# Maximum gap near the Fermi level and maximum shift of a host atom computed for point defects in crystals that contain lithium

This table contains calculated values of maximum gap near the Fermi level and maximum shift of a host atom for 11 point defects in crystals that contain lithium. The calculations used PBEsol and were carried out in VASP 6.6.1.

| crystal | crystal structure | defect | max. gap near the Fermi level (eV) | max. shift of a host atom (Å) |
|---|---|---|---|---|
| LiAlO2 | R-3m | Li vacancy, cell of 27 atoms | 6.443 | 0.06 |
| LiCl | R-3m | Li vacancy, +1% biaxial strain in the (111) plane, cell of 31 atoms | 6.284 | 0.08 |
| LiTaO3 | R-3 | Li vacancy, cell of 39 atoms | 4.353 | 0.15 |
| CaLiSb | P4/nmm | Li vacancy, +1% biaxial strain in the (001) plane, cell of 23 atoms | 0.730 | 0.16 |
| LiAg2BrCl2 | P3m1 | Ag vacancy (next to 3 Br and 3 Cl), cell of 23 atoms | 1.817 | 0.16 |
| LiTa2AgO6 | R3 | Ag-on-Li antisite, cell of 40 atoms | 1.876 | 0.17 |
| LiCoO2 | R-3m | Co vacancy, cell of 27 atoms | 0.531 | 0.19 |
| Na6LiAgS4 | C2/m | S vacancy (next to 1 Ag), cell of 23 atoms | 1.272 | 0.39 |
| Li2SnN2 | P-3m1 | N interstitial, cell of 31 atoms | 0.549 | 0.48 |
| Li3BN2 | I4_1/amd | B vacancy, cell of 23 atoms | 1.315 | 0.86 |
| KLiTe | P4/nmm | Te interstitial, +1.5% biaxial strain in the (001) plane, cell of 25 atoms | 1.535 | 1.13 |

In general, where the maximum gap near the Fermi level is larger, the maximum shift of a host atom is smaller. The Te interstitial in KLiTe and the Co vacancy in LiCoO2 deviate from this tendency. The Te interstitial in KLiTe has the larger maximum gap near the Fermi level of the two (1.535 eV against 0.531 eV), yet its maximum shift of a host atom is larger than that of the Co vacancy in LiCoO2 (1.13 Å against 0.19 Å). The largest value of maximum gap near the Fermi level is found for the Li vacancy in LiAlO2, the smallest for the Co vacancy in LiCoO2. The two values are 6.443 eV and 0.531 eV.